We calculated the density, mean nearest-neighbour distance and effective hole mass of 8 crystals that contain oxygen with r2SCAN in VASP, and the table collects the results. The mean atomic mass is not a result of the calculations. It follows from the formula.

| crystal | structure | mean atomic mass (u) | density (g/cm³) | mean nearest-neighbour distance (Å) | hole mass (mₑ) |
|---|---|---|---|---|---|
| TiRuO3 | Cc | 39.39 | 6.358 | 1.96 | 2.06 |
| Hf3SiO8 | Immm | 57.63 | 8.551 | 1.91 | 1.71 |
| Sc2Si2O7 | Fd-3m | 23.46 | 4.261 | 1.84 | 1.41 |
| CdSiO3 | R32 | 37.70 | 6.123 | 1.89 | 1.30 |
| HfTiO4 | Pc | 48.39 | 7.526 | 1.92 | 1.25 |
| Bi2O3 | R-3c | 93.19 | 9.579 | 2.25 | 1.20 |
| MgZnO2 | P4/mmm | 30.42 | 5.305 | 2.12 | 0.76 |
| BaHf2SnO6 | P4/mmm | 70.90 | 8.334 | 2.23 | 0.53 |

The largest mean nearest-neighbour distance belongs to Bi2O3, at 2.25 Å. The smallest belongs to Sc2Si2O7, at 1.84 Å. Crystals with a larger mean nearest-neighbour distance mostly have a higher mean atomic mass as well. The tendency does not hold for MgZnO2 and Hf3SiO8. Although MgZnO2 has the larger mean nearest-neighbour distance, 2.12 Å compared with 1.91 Å, its mean atomic mass of 30.42 u is lower than the 57.63 u of Hf3SiO8.